Calculated density of states near the Fermi level, density and mean nearest-neighbour distance for crystals of space group P3m1

Let's start with the table. It has 19 crystals of space group P3m1, and the density of states near the Fermi level, density and mean nearest-neighbour distance for each come from calculations with r2SCAN in the unnamed plane-wave code.

```
crystal	DOS within 0.2 eV of the Fermi level (states/eV per atom)	density (g/cm³)	mean nearest-neighbour distance (Å)
TiAl2Rh	0.919	5.55	2.629
TiTa2VC2	0.570	10.42	2.128
Al6CoNiRu	0.495	4.56	2.439
HfNb2CN2	0.394	9.96	2.225
CuPd2Sb	0.391	9.74	2.611
HfTi2CN2	0.355	8.30	2.164
Nb3Al2WC2	0.352	7.91	2.325
TaNb2WC2	0.336	11.71	2.167
ZrWN	0.321	11.47	2.171
TaVC	0.319	10.92	2.089
ZrMoN	0.318	7.91	2.167
ZrSi3Ge2C2	0.250	4.72	2.111
SnPb7	0.240	7.92	2.968
Al3CuAg	0.240	5.21	2.502
Si2SnPb5	0.186	7.20	2.722
Ga2InAsN2	0.087	6.06	2.101
AlGa2AsN2	0.086	5.21	2.005
Ga3PN2	0.057	5.28	2.011
SiGe3Sn2	0.033	5.11	2.521
```

Knowing the mean nearest-neighbour distance of a crystal in this table doesn't really tell you much about its density of states near the Fermi level. If you look at TiAl2Rh and CuPd2Sb, the mean nearest-neighbour distance is close, 2.629 Å versus 2.611 Å, but the density of states near the Fermi level is 0.919 states/eV per atom versus 0.391 states/eV per atom, which is a clear difference. The mean nearest-neighbour distance spans from 2.005 Å for AlGa2AsN2 up to 2.968 Å for SnPb7.